Table of lattice parameter a, Debye temperature and bulk modulus for crystals with the Heusler structure that contain cobalt

Here I have collected lattice parameter a, Debye temperature and bulk modulus for 6 crystals with the Heusler structure that contain cobalt. All values were calculated with r2SCAN, using GPAW 26.7.0.

| crystal | a (Å) | elastic Debye temperature (K) | bulk modulus (GPa) |
|---|---|---|---|
| MnGaCo2 | 5.693 | 501.09 | 192 |
| Hf2CoPd | 6.502 | 259.20 | 156 |
| LiGa2Co | 5.824 | 421.81 | 122 |
| MnCo2Ge | 5.697 | 513.60 | 215 |
| MnCo2Si | 5.600 | 612.08 | 238 |
| LiCo2Si | 5.434 | 702.16 | 194 |

In most pairs of crystals, the one with the larger lattice parameter a has the lower Debye temperature. For MnCo2Ge and MnGaCo2 the order is different: MnCo2Ge has the larger lattice parameter a (5.697 Å versus 5.693 Å), while its Debye temperature (513.60 K) is higher than that of MnGaCo2 (501.09 K).